Point defects in crystals that contain titanium: calculated distance to the site's neighbours and change in volume per atom

For 8 point defects in crystals that contain titanium, the distance to the site's neighbours and change in volume per atom given below were computed with the unnamed plane-wave code at the PBE level.

| crystal | crystal structure | defect | mean distance to neighbours (Å) | change in volume (%) |
|---|---|---|---|---|
| BaSr2Ti3O9 | P-3m1 | Sb-doped, cell of 45 atoms | 1.99 | 1.4 |
| ZrTi3O8 | C222 | N-doped, cell of 36 atoms | 2.08 | 0.4 |
| Hf3TiN4 | C2/m | Zr-doped, +1.5% biaxial strain in the (010) plane, cell of 32 atoms | 2.29 | 0.1 |
| Zr2HfTiO8 | Pm | Bi-doped, cell of 48 atoms | 2.33 | 3.8 |
| Hf2TiSnO8 | P2 | As-doped, cell of 48 atoms | 2.60 | 1.9 |
| TiSi | Pnma | 12.5% Nb | 2.65 | 0.5 |
| TiNbAl2Ru4 | R-3m | Sn-doped, cell of 32 atoms | 2.67 | 0.4 |
| TiSi2 | Fddd | 6.25% Sn, −3% biaxial strain in the (010) plane | 2.73 | 1.5 |

Within this table, no clear relation between the distance to the site's neighbours and the change in volume per atom is apparent. The distance to the site's neighbours ranges from 1.99 Å for Sb-doped BaSr2Ti3O9 to 2.73 Å for TiSi2 with 6.25% Sn. For the 4 entries that contain oxygen, the mean distance to the site's neighbours amounts to 2.25 Å, as against 2.58 Å for the rest.